## Band gap and effective electron mass of crystals that contain zinc

We calculated the band gap and effective electron mass of 9 crystals that contain zinc with GLLB-SC. The calculations were run in GPAW. The results are in the table. The relaxation of the structures was done beforehand, with PBE. The column with the mean atomic mass needs no calculation. The formula is enough to find it.

```
crystal              band gap (eV)  electron mass (mₑ)  mean atomic mass (u)
Mg3Zn2CdHg2Te8 (C2)            1.8                0.12                 108.6
Zn2Cd2Te3Se (Pmm2)             1.2                0.08                 102.2
Zn3TeSeS (P3m1)                0.8                0.13                  72.5
ZnHg2Te3 (C2)                  1.2                0.25                 141.6
MgZn3Si2Ge2N8 (P1)             4.4                0.28                  33.4
MgZnO2 (R-3m)                  4.6                0.32                  30.4
ZnGeO3 (R3c)                   3.0                0.25                  37.2
Zn3Te2Se (Cmc2_1)              1.6                0.10                  88.4
Mg3Zn2O5 (C2/m)                4.5                0.35                  28.4
```

In most cases, a higher mean atomic mass goes with a smaller effective electron mass. There may be exceptions. ZnHg2Te3 does not fit the trend when compared with Zn3Te2Se. It has the higher mean atomic mass of the two (141.6 u and 88.4 u). However, its effective electron mass is larger (0.25 mₑ and 0.10 mₑ).